Maximum gap near the Fermi level and distance to the site's neighbours of point defects in crystals that contain gallium

Below, 11 point defects in crystals that contain gallium are listed together with their maximum gap near the Fermi level and distance to the site's neighbours. All values were computed in VASP with PBE.

```
crystal     crystal structure                                           defect  max. gap near the Fermi level (eV)  mean distance to neighbours (Å)
Ga2O3                    R-3c                                         12.5% Ge                                 1.7                            2.055
LiMg6GaO8              P4/mmm                       In-doped, cell of 32 atoms                                 1.7                            2.202
Ga2CdSe4                  I-4  10% Si, −0.5% biaxial strain in the (001) plane                                 1.3                            2.330
GaInO3                    R-3                       Zn-doped, cell of 40 atoms                                 1.3                            2.110
Ga5AsP4                  Imm2                                           10% Si                                 1.1                            2.305
GaInP2                  P-4m2                       Mg-doped, cell of 32 atoms                                 0.9                            2.512
AlGa3As2P2               Pmm2                                         8.33% Cd                                 0.8                            2.573
Ga2AsP                    R3m                       Sn-doped, cell of 28 atoms                                 0.5                            2.607
AlGaSbP            I2_12_12_1                                         12.5% Ge                                 0.4                            2.483
AlGaSbAs                 P3m1                                           25% Si                                 0.3                            2.442
Ga3In2P5                   Cm                                         16.7% Pb                                 0.3                            2.709
```

The mean maximum gap near the Fermi level is 1.6 eV for the 3 crystals that contain oxygen and 0.7 eV for all other crystals in the table. A larger maximum gap near the Fermi level is, for most entries, accompanied by a smaller distance to the site's neighbours. The trend does not hold for AlGa3As2P2 with 8.33% Cd and AlGaSbAs with 25% Si. Although the maximum gap near the Fermi level of AlGa3As2P2 with 8.33% Cd, 0.8 eV, is larger than that of AlGaSbAs with 25% Si, 0.3 eV, the distance to the site's neighbours of AlGa3As2P2 with 8.33% Cd (2.573 Å) is larger than that of AlGaSbAs with 25% Si (2.442 Å).